# Lattice parameter a and maximum atomic spin moment in crystals of space group P-42_1m that contain oxygen, computed values

Calculated values only: lattice parameter a and maximum atomic spin moment of 12 crystals of space group P-42_1m that contain oxygen, obtained with VASP at the PBE+U level. Mean atomic masses come from the formulas, not from the calculations.

```
crystal     a (Å)  max. spin moment of an atom (μB)  mean atomic mass (u)
Eu2CoSi2O7  8.104                              6.73                 44.25
Sr2MnGe2O7  8.391                              4.58                 40.62
Ca2Fe2GeO7  8.020                              4.17                 31.37
Cd2FeGe2O7  8.150                              3.72                 44.83
Sr2Co2SnO7  8.351                              2.94                 43.65
Ca2Cr2SiO7  7.685                              2.83                 27.02
Mg2CoSi2O7  7.614                              2.72                 22.98
Ba2CoSi2O7  8.294                              2.72                 41.81
Sr2CoSi2O7  8.104                              2.71                 33.53
Ca2CoSi2O7  7.898                              2.70                 25.60
V2Zn2SiO7   7.791                              1.88                 31.06
Ca2NiSn2O7  8.195                              1.77                 40.69
```

The lattice parameter a ranges from 7.614 Å for Mg2CoSi2O7 to 8.391 Å for Sr2MnGe2O7. Sorting by lattice parameter a puts the crystals roughly, but not strictly, in order of rising mean atomic mass. Sr2MnGe2O7 and Eu2CoSi2O7 go against this: Sr2MnGe2O7 has the larger lattice parameter a (8.391 Å against 8.104 Å), yet its mean atomic mass is lower, 40.62 u against 44.25 u.